## Crystals of 5 elements: Poisson's ratio, Debye temperature, elastic constant C44 and electronic permittivity

The table lists the Poisson's ratio, Debye temperature, elastic constant C44 and electronic permittivity of 10 crystals of 5 elements, calculated with PBEsol in the unnamed code.

| crystal | structure | Poisson's ratio | elastic Debye temperature (K) | C44 (GPa) | electronic relative permittivity |
|---|---|---|---|---|---|
| Sr2Li2SeSF2 | P4mm | 0.240 | 363.2 | 36 | 4.0 |
| La2HSeSF | P-6m2 | 0.257 | 360.3 | 52 | 7.1 |
| MgZnSiGeP4 | I-4 | 0.285 | 427.7 | 53 | 10.4 |
| Sr2Cu2SeSF2 | P4mm | 0.289 | 325.1 | 39 | 5.8 |
| BaSrCu2S2F2 | P4mm | 0.293 | 324.6 | 41 | 5.7 |
| MgTiZnSnO6 | R3 | 0.326 | 506.2 | 44 | 4.9 |
| LiCdAgSiS4 | I-4 | 0.344 | 270.8 | 22 | 5.8 |
| Rb2KTa2NbO9 | P3m1 | 0.367 | 347.3 | 33 | 5.5 |
| NaCdAgSiS4 | I-4 | 0.370 | 240.1 | 15 | 5.5 |
| Rb2KTaNb2O9 | P3m1 | 0.371 | 342.8 | 29 | 5.5 |

The elastic constant C44 peaks at 53 GPa for MgZnSiGeP4 and bottoms out at 15 GPa for NaCdAgSiS4. A higher Debye temperature tends to go with a higher elastic constant C44. Rb2KTa2NbO9 breaks the pattern relative to BaSrCu2S2F2. Its Debye temperature is higher (347.3 K against 324.6 K), and still its elastic constant C44 is lower (33 GPa against 41 GPa). Nearly equal Debye temperatures, 363.2 K for Sr2Li2SeSF2 and 360.3 K for La2HSeSF, come with elastic constants C44 that differ clearly, 36 GPa and 52 GPa.

Such calculations leave open whether all these crystals can be made, and several of them exist only as calculated structures.